The following table contains maximum shift of a host atom, defect formation energy and outward shift of the neighbours for 12 point defects in crystals that contain arsenic. The values were calculated with UPET at the PET-OMat-S level.

| crystal | crystal structure | defect | max. shift of a host atom (Å) | defect formation energy (eV) | mean outward shift of neighbours (Å) |
|---|---|---|---|---|---|
| TaNbAsP | Cm | P-on-As antisite (next to 2 Nb and 4 Ta), cell of 24 atoms | 0.05 | -0.7 | -0.05 |
| Al2In3As4P | R3m | P-on-As antisite (next to 4 In), cell of 30 atoms | 0.07 | -0.1 | -0.07 |
| Na2MnCoAs2 | P-4m2 | Co vacancy, cell of 23 atoms | 0.08 | 0.8 | -0.02 |
| GaInAs2 | R3m | As-on-In antisite, cell of 28 atoms | 0.09 | 1.3 | -0.03 |
| NaZnAs | P4/nmm | Na vacancy, cell of 23 atoms | 0.09 | 1.2 | -0.05 |
| AlGa5As6 | R3 | Al-on-As antisite (site 3 of 4), cell of 48 atoms | 0.09 | 2.5 | 0.02 |
| AlInSbAs | R3m | As-on-Sb antisite, cell of 28 atoms | 0.15 | -0.4 | -0.14 |
| GaAlAs2 | Cm | Al vacancy (site 2 of 3), cell of 23 atoms | 0.21 | 3.6 | -0.09 |
| Ga2SbAs | R3m | Sb-on-Ga antisite (next to 4 As), cell of 32 atoms | 0.25 | 1.6 | 0.19 |
| In2AsP | R3m | In vacancy (next to 3 As and 1 P), cell of 27 atoms | 0.35 | 3.2 | -0.30 |
| Cd2AsPSe6 | – | Se-on-Cd antisite (site 2 of 2), sheet, cell of 30 atoms | 0.46 | 2.3 | 0.14 |
| Al2GaAs3 | P3m1 | As vacancy (next to 3 Al and 1 Ga), cell of 23 atoms | 0.56 | 3.5 | -0.15 |

Of all entries, the maximum shift of a host atom is largest for the As vacancy in Al2GaAs3 (0.56 Å) and smallest for the P-on-As antisite in TaNbAsP (0.05 Å). Where the maximum shift of a host atom is larger, the defect formation energy is, as a rule, higher too. Against this trend, the defect formation energy of the Se-on-Cd antisite in Cd2AsPSe6 (2.3 eV) is lower than that of the Al vacancy in GaAlAs2 (3.6 eV), even though the maximum shift of a host atom of the Se-on-Cd antisite in Cd2AsPSe6 (0.46 Å) is larger than that of the Al vacancy in GaAlAs2 (0.21 Å).

The energies listed are for neutral defects, the atoms being exchanged with the pure elements.